# Calculated maximum zone-centre phonon frequency without LO shift, shear modulus and transverse speed of sound of crystals of space group Pmn2_1

Below are the maximum zone-centre phonon frequency without LO shift, shear modulus and transverse speed of sound of 12 crystals of space group Pmn2_1. All values were calculated with SevenNet-0, using SevenNet.

```
crystal,"max. phonon at Γ, no LO shift (cm⁻¹)",shear modulus (GPa),transverse speed of sound (km/s)
Ti2Pd2SiGe,329.8,32,2.10
Zn2TeSe,181.9,16,1.75
AlCuTe2,326.3,16,1.75
FeAsI,276.5,45,2.48
TaRuO4,699.7,59,2.66
NbNF,694.1,46,2.96
TaIrO4,679.7,53,2.27
Ti2Pt2SiGe,366.8,20,1.40
FePI,362.6,34,2.28
CoIrSi2,383.0,51,2.30
TiCo2MoSi2,381.7,53,2.79
Ni2SiGe,339.5,31,2.11
```

The shear modulus and the transverse speed of sound tend to rise together. TaIrO4 and FeAsI run against this tendency. TaIrO4 has the higher shear modulus, 53 GPa against 45 GPa, but its transverse speed of sound, 2.27 km/s, is lower than the 2.48 km/s of FeAsI. Of the crystals in the table, 3 contain germanium. Their mean transverse speed of sound is 1.87 km/s, against 2.36 km/s for the remaining ones. Highest value of transverse speed of sound: NbNF, 2.96 km/s. Lowest value: Ti2Pt2SiGe, 1.40 km/s.